Calculated band gaps of crystals that contain gallium

We calculated the band gaps of 10 crystals that contain gallium with GLLB-SC as implemented in GPAW 26.7.0, and the table that follows reports the values obtained. The geometries entering the calculations had been obtained earlier by relaxation with r2SCAN. The mean atomic mass listed for each crystal follows from its formula alone and does not come from the calculations.

\begin{tabular}{lrr}
\hline
crystal & mean atomic mass (u) & band gap (eV) \\
\hline
Al3GaSb4 (P-43m) & 80 & 0.9 \\
AlGa2P3 (I-4m2) & 43 & 2.7 \\
GaAgTe2 (I-42d) & 108 & 0.8 \\
SrGa2Se4 (Cccm) & 78 & 3.2 \\
Ga8Sb2As3P3 (Pm) & 70 & 0.5 \\
Ga6As5P (Cm) & 69 & 1.3 \\
GaAlN2 (P-4m2) & 31 & 4.6 \\
GaAlN2 (I-42d) & 31 & 4.6 \\
AlGa2N3 (Imm2) & 35 & 4.0 \\
Al2Ga3As5 (Imm2) & 64 & 1.8 \\
\hline
\end{tabular}

The mean band gap amounts to 4.4 eV among the 3 crystals that contain nitrogen and to 1.6 eV among the remaining ones. On the whole, the mean atomic mass is lower where the band gap is larger, even if not every pair of crystals follows this pattern. One pair that departs from this trend is Al3GaSb4 and Ga8Sb2As3P3. Although the band gap of Al3GaSb4 is larger (0.9 eV compared with 0.5 eV), its mean atomic mass of 80 u is higher than the 70 u found for Ga8Sb2As3P3. A second departure from this tendency appears for SrGa2Se4 and Ga6As5P: although SrGa2Se4 has the larger band gap (3.2 eV against 1.3 eV), its mean atomic mass of 78 u is higher than the 69 u found for Ga6As5P.